# Fermi velocity, elastic constant C11, elastic constant C13 and elastic constant C44 in crystals that contain aluminium

This table covers 11 crystals that contain aluminium. It shows Fermi velocity, elastic constant C11, elastic constant C13 and elastic constant C44. Each value is a PBE result from VASP.

```json
[
  {"crystal": "AlCo2Mo", "structure": "P4/mmm", "mean Fermi velocity (×10⁵ m/s)": 3.7, "C11 (GPa)": 403.30, "C13 (GPa)": 153.65, "C44 (GPa)": 164.36},
  {"crystal": "AlCoCu", "structure": "I4mm", "mean Fermi velocity (×10⁵ m/s)": 3.9, "C11 (GPa)": 216.15, "C13 (GPa)": 134.97, "C44 (GPa)": 117.85},
  {"crystal": "AlWBi", "structure": "I4mm", "mean Fermi velocity (×10⁵ m/s)": 4.0, "C11 (GPa)": 227.13, "C13 (GPa)": 76.15, "C44 (GPa)": 99.87},
  {"crystal": "MnAlNiPd", "structure": "P4mm", "mean Fermi velocity (×10⁵ m/s)": 4.9, "C11 (GPa)": 162.42, "C13 (GPa)": 143.17, "C44 (GPa)": 94.20},
  {"crystal": "Al2PN", "structure": "R-3m", "mean Fermi velocity (×10⁵ m/s)": 8.2, "C11 (GPa)": 185.41, "C13 (GPa)": 92.52, "C44 (GPa)": 72.09},
  {"crystal": "AlWCN", "structure": "P3m1", "mean Fermi velocity (×10⁵ m/s)": 3.9, "C11 (GPa)": 347.34, "C13 (GPa)": 120.70, "C44 (GPa)": 41.75},
  {"crystal": "AlP", "structure": "R-3m", "mean Fermi velocity (×10⁵ m/s)": 14.0, "C11 (GPa)": 136.90, "C13 (GPa)": 33.09, "C44 (GPa)": 35.60},
  {"crystal": "AlCoAg", "structure": "P3m1", "mean Fermi velocity (×10⁵ m/s)": 3.1, "C11 (GPa)": 180.16, "C13 (GPa)": 66.76, "C44 (GPa)": 33.98},
  {"crystal": "AlRh", "structure": "P3m1", "mean Fermi velocity (×10⁵ m/s)": 4.6, "C11 (GPa)": 239.54, "C13 (GPa)": 79.37, "C44 (GPa)": 33.55},
  {"crystal": "MgAl", "structure": "R-3m", "mean Fermi velocity (×10⁵ m/s)": 12.0, "C11 (GPa)": 81.57, "C13 (GPa)": 37.14, "C44 (GPa)": 30.58},
  {"crystal": "AlSnAsSe", "structure": "P4/mmm", "mean Fermi velocity (×10⁵ m/s)": 9.4, "C11 (GPa)": 109.82, "C13 (GPa)": 21.13, "C44 (GPa)": 25.73}
]
```

Fermi velocity and elastic constant C11 tend to move in opposite directions. Where the Fermi velocity is higher, the elastic constant C11 is mostly lower. One exception is AlRh compared with AlCoAg. The Fermi velocity of AlRh is higher (4.6 ×10⁵ m/s against 3.1 ×10⁵ m/s). Its elastic constant C11, 239.54 GPa, is still higher than the 180.16 GPa of AlCoAg. The highest Fermi velocity belongs to AlP (14.0 ×10⁵ m/s). The lowest Fermi velocity belongs to AlCoAg (3.1 ×10⁵ m/s). Split the table in two. The 3 crystals that contain cobalt average 3.6 ×10⁵ m/s in Fermi velocity, the others 7.6 ×10⁵ m/s.